# Minimum optical phonon frequency, mean nearest-neighbour distance and shear modulus of crystals that contain hafnium

We ran LDA in SIESTA on 9 crystals that contain hafnium. What came out is the minimum optical phonon frequency, mean nearest-neighbour distance and shear modulus you see in the table.

```
crystal,structure,min. optical phonon at Γ (cm⁻¹),mean nearest-neighbour distance (Å),shear modulus (GPa)
Mg4HfSiO8,F-43m,153,1.860,77.8
HfTiB2,P2_1/m,160,2.114,185.4
Hf3AlC,Pm-3m,134,2.373,84.4
HfPtS4,P2/m,-98,2.429,30.1
HfTiS4,P-3m1,37,2.454,33.5
HfSeS,P2_1/m,59,2.544,32.0
HfTaGe2,P4/mmm,51,2.617,66.8
Hf4CoIr3Sb4,P-43m,94,2.626,82.4
HfSnSe3S,P3m1,28,2.636,27.7
```

The shear modulus runs from 27.7 GPa for HfSnSe3S up to 185.4 GPa for HfTiB2. Now compare the minimum optical phonon frequency with the shear modulus. A higher minimum optical phonon frequency mostly comes with a higher shear modulus. The trend isn't perfect. Compare Mg4HfSiO8 with Hf3AlC. Minimum optical phonon frequency: 153 cm⁻¹ and 134 cm⁻¹. Shear modulus: 77.8 GPa and 84.4 GPa. So Mg4HfSiO8 has the higher minimum optical phonon frequency, but its shear modulus is lower. Now group them. Crystals that contain sulfur: 4 of them, mean shear modulus 30.8 GPa. All the others: mean shear modulus 99.4 GPa.

The table lists phonon frequencies. A negative number in it is really an imaginary frequency. And an imaginary frequency means the structure isn't stable in this form.